The table collects PBE results from Quantum ESPRESSO for the density of states near the Fermi level and defect formation energy of 16 oxygen interstitials.

```
crystal    crystal structure                                                                     defect  DOS within 0.4 eV of the Fermi level (states/eV per atom)  defect formation energy (eV)
RuO2                P4_2/mnm                                           O interstitial, cell of 25 atoms                                                       0.65                           4.6
WSi2                  I4/mmm  O interstitial, −2.4% biaxial strain in the (001) plane, cell of 28 atoms                                                       0.21                           3.0
HfWN2                  P-6m2                                           O interstitial, cell of 37 atoms                                                       0.17                           2.4
TaNbC2                  R-3m                                           O interstitial, cell of 33 atoms                                                       0.32                           2.0
ZrTaC2                P4/mmm  O interstitial, −1.6% biaxial strain in the (001) plane, cell of 33 atoms                                                       0.26                           2.0
Rh                       fcc                                           O interstitial, cell of 28 atoms                                                       1.41                           1.8
W2B                   I4/mcm    O interstitial, −2% biaxial strain in the (001) plane, cell of 25 atoms                                                       0.51                           1.8
RhRu                    R-3m                                           O interstitial, cell of 33 atoms                                                       1.16                           1.6
Ti2O               CdI2 type                                           O interstitial, cell of 28 atoms                                                       0.47                           1.4
Zr4C3N                  R-3m                                           O interstitial, cell of 33 atoms                                                       0.20                           0.9
ZrTiN2                  R-3m                                           O interstitial, cell of 29 atoms                                                       0.35                           0.6
ZrHfCN                   R3m                                           O interstitial, cell of 29 atoms                                                       0.21                          -0.2
Al3NiCuIr               P4mm                                           O interstitial, cell of 25 atoms                                                       0.28                          -0.4
GaInAsN                 P3m1                                           O interstitial, cell of 37 atoms                                                       0.11                          -0.5
Al3Cu2                 P-3m1                                           O interstitial, cell of 31 atoms                                                       0.25                          -2.4
Ta                       bcc                                           O interstitial, cell of 33 atoms                                                       1.14                          -3.5
```

- The defect formation energy ranges from -3.5 eV for the O interstitial in Ta to 4.6 eV for the O interstitial in RuO2.
- Knowing the defect formation energy of a crystal here says little about its density of states near the Fermi level.
- Averaged over the 3 crystals that contain tungsten, the defect formation energy is 2.4 eV, compared with 0.6 eV for the rest.

The energies given here are for neutral defects, with the pure elements as the source and sink of atoms.